## Computed effective electron masses for crystals that contain chlorine

This table collects calculated effective electron masses for 7 crystals that contain chlorine, obtained with revPBE in FLEUR MaX-R8.1. Structure relaxation had been done separately with PBE. The mean atomic mass is not a result of the calculations but follows from the formula.

```
crystal     structure  electron mass (mₑ)  mean atomic mass (u)
TlCl      zinc blende                0.74                119.91
Ag4Br3Cl        Pm-3m                0.22                 88.33
Cs2PdCl6        Fm-3m                1.19                 64.99
Rb2PdCl6        Fm-3m                0.91                 54.45
Na4Br3Cl        Pm-3m                0.35                 45.89
Li4Br3Cl        Pm-3m                0.38                 37.87
CaClF          P4/nmm                0.72                 31.51
```

The values of effective electron mass span from 1.19 mₑ for Cs2PdCl6 down to 0.22 mₑ for Ag4Br3Cl. The table shows no clear relation between the mean atomic mass and the effective electron mass. The mean effective electron mass is 0.32 mₑ for the 3 crystals that contain bromine and 0.89 mₑ for the others.